# Films with (110) faces compared by minimum direct gap, ionisation energy and electron affinity

Below are the minimum direct gap, ionisation energy and electron affinity of 20 films with (110) faces, all calculated in GPAW at the PBE0@PBE level. Each structure was first relaxed with r2SCAN.

| crystal | crystal structure | film | minimum direct gap (eV) | ionisation energy (eV) | electron affinity (eV) |
|---|---|---|---|---|---|
| ZrSiO4(110) | I4_1/amd | 4.7 Å | 6.671 | 9.39 | 2.720 |
| Cs3AlF6(110) | Fm-3m | 13.0 Å | 7.690 | 8.58 | 0.916 |
| H4BrN(110) | P-43m | 8.4 Å | 5.604 | 6.78 | 1.176 |
| BN(110) | zinc blende | 5.1 Å | 5.600 | 7.77 | 3.024 |
| SnC(110) | zinc blende | 7.1 Å, H-capped | 3.637 | 5.37 | 1.793 |
| Na2PtH6(110) | Fm-3m | 10.2 Å | 5.422 | 7.35 | 1.949 |
| SrTe(110) | rock salt | 11.9 Å | 2.921 | 4.92 | 2.000 |
| RbBr(110) | rock salt | 12.4 Å | 5.583 | 6.71 | 1.124 |
| SiGe(110) | zinc blende | 5.9 Å, H-capped | 2.818 | 5.38 | 2.557 |
| Cd2Sn3O8(110) | C2/m | 10.9 Å | 3.361 | 8.45 | 5.110 |
| AlAs(110) | zinc blende | 12.1 Å | 2.926 | 6.10 | 3.772 |
| CdSe(110) | zinc blende | 6.5 Å | 2.978 | 6.59 | 3.613 |
| SiO2(110) | C222_1 | 4.3 Å | 8.263 | 10.13 | 1.868 |
| GeO2(110) | I-42d | 9.0 Å | 5.002 | 9.91 | 4.917 |
| SiGeO4(110) | C222_1 | 5.0 Å | 7.167 | 10.15 | 3.067 |
| ZnS(110) | zinc blende | 11.4 Å | 4.278 | 7.27 | 2.989 |
| SiC(110) | zinc blende | 4.6 Å, H-capped | 4.547 | 6.23 | 1.829 |
| Na3BrCl2(110) | I4/mmm | 5.7 Å | 6.762 | 8.01 | 1.266 |
| CaSe(110) | rock salt | 6.2 Å | 2.886 | 4.97 | 2.088 |
| PbTe(110) | rock salt | 13.7 Å | 1.952 | 5.38 | 3.465 |

Of all entries, SiGeO4(110) has the highest ionisation energy, at 10.15 eV, while SrTe(110) has the lowest, at 4.92 eV. The ionisation energy mostly rises with the minimum direct gap: a larger minimum direct gap tends to come with a higher ionisation energy. Compare RbBr(110) and Cd2Sn3O8(110): the minimum direct gap is 5.583 eV against 3.361 eV, so larger for RbBr(110), but the ionisation energy of RbBr(110), 6.71 eV, is lower than the 8.45 eV of Cd2Sn3O8(110). Averaged over the 5 crystals that contain oxygen, the ionisation energy is 9.61 eV, against 6.49 eV for the remainder.